Calculations with MACE-MPA-0+D3(BJ) in MACE were carried out for 12 crystals of space group Fm-3m. The table gives the resulting mean nearest-neighbour distance, formation energy and density. The mean atomic mass is not a product of the calculations. It is fixed by the chemical formula.

<table>
<tr><th>crystal</th><th>mean nearest-neighbour distance (Å)</th><th>formation energy (eV/atom)</th><th>mean atomic mass (u)</th><th>density (g/cm³)</th></tr>
<tr><td>Ba2HfTiO6</td><td>2.19</td><td>−3.466</td><td>60</td><td>7.227</td></tr>
<tr><td>Ba2YbSbO6</td><td>2.23</td><td>−2.659</td><td>67</td><td>7.215</td></tr>
<tr><td>BaTi2PbO6</td><td>2.15</td><td>−2.915</td><td>54</td><td>7.068</td></tr>
<tr><td>Sr2HfTiO6</td><td>2.15</td><td>−3.496</td><td>50</td><td>6.374</td></tr>
<tr><td>Sr2ZrHfO6</td><td>2.24</td><td>−3.522</td><td>54</td><td>6.301</td></tr>
<tr><td>NaLaSn2O6</td><td>2.19</td><td>−2.265</td><td>50</td><td>6.211</td></tr>
<tr><td>K2TaNbO6</td><td>2.17</td><td>−2.773</td><td>45</td><td>5.724</td></tr>
<tr><td>BaSrTi2O6</td><td>2.15</td><td>−3.345</td><td>42</td><td>5.553</td></tr>
<tr><td>Na2NbBiO6</td><td>2.18</td><td>−1.904</td><td>44</td><td>5.407</td></tr>
<tr><td>Ca2TiSnO6</td><td>2.11</td><td>−2.835</td><td>34</td><td>4.606</td></tr>
<tr><td>Cs2SnBr6</td><td>2.91</td><td>−1.584</td><td>96</td><td>4.438</td></tr>
<tr><td>K3BiCl6</td><td>2.96</td><td>−1.747</td><td>54</td><td>2.563</td></tr>
</table>

The mean nearest-neighbour distance ranges from 2.11 Å for Ca2TiSnO6 to 2.96 Å for K3BiCl6. A larger mean nearest-neighbour distance generally goes together with a higher mean atomic mass in this table. Comparing Na2NbBiO6 with BaTi2PbO6 gives a counterexample. The mean nearest-neighbour distance is larger for Na2NbBiO6 (2.18 Å against 2.15 Å), while the mean atomic mass is lower (44 u against 54 u). These results do not indicate whether every crystal listed can be prepared, and some are purely hypothetical.